Listed below are 16 crystals of space group R3m with their volume per atom, effective electron mass and effective hole mass. The values were calculated in VASP 6.6.1 at the PBEsol level.

| crystal | volume per atom (Å³) | electron mass (mₑ) | hole mass (mₑ) |
|---|---|---|---|
| YGaN2 | 14.59 | 0.155 | 2.21 |
| RbLiTa2O6 | 12.75 | 0.581 | 1.55 |
| MgSc2O4 | 12.08 | 0.810 | 0.99 |
| ZnAl3GaCdO8 | 10.27 | 0.294 | 0.99 |
| Ti2AlNi2Sb | 15.96 | 0.836 | 0.82 |
| Zn3In2O6 | 12.76 | 0.134 | 0.70 |
| NaAsNCl | 15.75 | 0.532 | 0.67 |
| Si4Ge3SnC8 | 11.58 | 0.330 | 0.46 |
| ZnBe3SeS3 | 16.12 | 0.377 | 0.43 |
| Li2Mg2PN | 13.84 | 0.187 | 0.36 |
| MnCdS2 | 22.90 | 0.083 | 0.23 |
| B5Sb4As | 17.08 | 0.313 | 0.21 |
| BeCd4Te5 | 31.77 | 0.082 | 0.19 |
| Zn3Hg2SeS4 | 22.20 | 0.069 | 0.19 |
| MgCd4Te2Se3 | 30.19 | 0.065 | 0.18 |
| Al3Ga4Sb7 | 28.92 | 0.026 | 0.07 |

The calculated volume per atom was largest for BeCd4Te5 (31.77 Å³) and smallest for ZnAl3GaCdO8 (10.27 Å³). In most cases, a larger effective hole mass went with a smaller volume per atom.

The tendency did not hold for YGaN2 and Si4Ge3SnC8. YGaN2 had an effective hole mass of 2.21 mₑ and a volume per atom of 14.59 Å³, while Si4Ge3SnC8 had 0.46 mₑ and 11.58 Å³, so the larger effective hole mass came with the larger volume per atom. Splitting the table into the 4 crystals that contain oxygen and the rest gave mean volumes per atom of 11.96 Å³ and 20.07 Å³.

These calculations did not establish that all of the crystals can be made. Some of them have been described only on paper.